# Calculated density, effective electron mass, effective hole mass and volume per atom of crystals that contain gallium

Here are 8 crystals that contain gallium with their density, effective electron mass, effective hole mass and volume per atom, all calculated with rSCAN in GPAW 26.7.0.

| crystal | structure | density (g/cm³) | electron mass (mₑ) | hole mass (mₑ) | volume per atom (Å³) |
|---|---|---|---|---|---|
| GaAs | zinc blende | 5.2 | 0.05 | 0.113 | 22.914 |
| ScAl2GaN4 | P3m1 | 4.0 | 0.94 | 0.752 | 11.659 |
| GaB5As6 | Pmm2 | 5.3 | 0.29 | 0.273 | 15.028 |
| GaBP2 | P-4m2 | 3.7 | 0.26 | 0.244 | 15.818 |
| YGaO3 | R-3c | 6.2 | 0.54 | 1.167 | 11.059 |
| Ga5InAs6 | P3m1 | 5.3 | 0.04 | 0.125 | 23.780 |
| Al2Ga2AsP3 | Pm | 3.6 | 0.37 | 0.248 | 21.079 |
| Al2GaInN4 | P3m1 | 5.1 | 0.23 | 0.713 | 11.925 |

The effective electron mass ranges from 0.04 mₑ for Ga5InAs6 up to 0.94 mₑ for ScAl2GaN4. Crystals with a larger effective hole mass mostly have a larger effective electron mass as well, though not without exception. Compare Al2GaInN4 with Al2Ga2AsP3. The effective hole mass is 0.713 mₑ for Al2GaInN4 and 0.248 mₑ for Al2Ga2AsP3. The effective electron mass is 0.23 mₑ and 0.37 mₑ. So Al2GaInN4 has the larger effective hole mass and yet the smaller effective electron mass. Averaged over the crystals that contain arsenic, 4 in all, the effective electron mass is 0.19 mₑ. For the rest it is 0.49 mₑ. Keep in mind that calculations like these say nothing about whether each crystal can be made. Some exist only on paper.